The table below lists the formation energy, volume per atom and density of 8 crystals that contain sulfur, all calculated with PBE in SIESTA.

```
crystal    structure  formation energy (eV/atom)  volume per atom (Å³)  density (g/cm³)
Li4SiCS6          C2                      -0.815                19.323             1.86
Mg5TeSe3S       Imm2                      -1.225                27.976             3.08
Sr2RhS2O2     I4/mmm                      -1.755                18.058             4.92
La2ZnNiS6        R-3                      -1.210                20.042             4.92
Cd2SeS         P-4m2                      -0.646                28.027             4.97
Cd4Te2SeS       P3m1                      -0.490                32.085             5.28
Cd4Te2SeS        R3m                      -0.474                31.310             5.41
Cd2SO         P4/mmm                      -0.679                17.307             6.55
```

Crystals with a higher formation energy mostly have a higher density as well, though not in every case. This does not hold for Li4SiCS6 and Sr2RhS2O2, though: the formation energy of Li4SiCS6 is higher (-0.815 eV/atom compared with -1.755 eV/atom), yet its density is lower than that of Sr2RhS2O2 (1.86 g/cm³ compared with 4.92 g/cm³). A further exception: Cd4Te2SeS (P3m1) has a higher formation energy than Cd2SO (-0.490 eV/atom and -0.679 eV/atom), and still its density of 5.28 g/cm³ is lower than the 6.55 g/cm³ of Cd2SO. The formation energy runs from -1.755 eV/atom for Sr2RhS2O2 up to -0.474 eV/atom for Cd4Te2SeS (R3m).